Listed below are 19 point defects in crystals that contain gallium with their maximum gap near the Fermi level and maximum shift of a host atom, calculated in VASP 6.6.1 at the r2SCAN level.

| crystal | crystal structure | defect | max. gap near the Fermi level (eV) | max. shift of a host atom (Å) |
|---|---|---|---|---|
| Al2GaSb3 | P3m1 | Ga vacancy (site 2 of 2), cell of 35 atoms | 0.329 | 0.27 |
| AlGa2As3 | Cmc2_1 | Ga-on-Al antisite, cell of 36 atoms | 1.316 | 0.00 |
| GaAlN2 | R-3m | Al vacancy, cell of 51 atoms | 3.267 | 0.15 |
| Ga2Te5 | I4/m | H interstitial, cell of 29 atoms | 1.142 | 0.35 |
| BaGa4Se7 | Pc | Li interstitial, cell of 25 atoms | 1.859 | 1.06 |
| GaSb | wurtzite | Ga vacancy, cell of 35 atoms | 0.282 | 0.32 |
| Ga2AsP | R3m | Ga-on-As antisite, cell of 28 atoms | 0.889 | 0.08 |
| Ga5As3P2 | Imm2 | P vacancy, cell of 29 atoms | 0.402 | 0.58 |
| AlGa4In3N8 | Pm | Al-on-Ga antisite (site 2 of 4), cell of 32 atoms | 1.201 | 0.06 |
| GaCuO2 | P6_3/mmc | Ga-on-Cu antisite, cell of 32 atoms | 0.826 | 0.09 |
| LiGaSiO4 | C2/m | O vacancy (4-fold site), cell of 27 atoms | 3.216 | 0.28 |
| Al2GaInO6 | R3 | Ga-on-In antisite, cell of 40 atoms | 3.977 | 0.16 |
| GaInN2 | P3m1 | In interstitial, cell of 37 atoms | 0.481 | 0.79 |
| ZnGa2O4 | spinel | Ga vacancy, cell of 27 atoms | 2.257 | 0.20 |
| GaInAs2 | P-4m2 | In-on-Ga antisite, cell of 32 atoms | 0.348 | 0.14 |
| AlGa4P5 | R3m | Xe interstitial, cell of 41 atoms | 0.589 | 1.56 |
| Ga5In3N8 | P3m1 | In-on-Ga antisite (site 5 of 5), cell of 48 atoms | 0.511 | 0.17 |
| Ga3InN4 | P3m1 | Ga vacancy (site 3 of 3), cell of 31 atoms | 0.350 | 0.23 |
| ScGaN2 | Imma | Ga vacancy (site 1 of 2), cell of 31 atoms | 1.312 | 0.26 |

Ordering the crystals by maximum gap near the Fermi level gives no recognisable order in the maximum shift of a host atom. Splitting the table gives 4 crystals that contain oxygen, with a mean maximum gap near the Fermi level of 2.569 eV. The other crystals average 0.952 eV. The maximum gap near the Fermi level ranges from 0.282 eV for the Ga vacancy in GaSb to 3.977 eV for the Ga-on-In antisite in Al2GaInO6.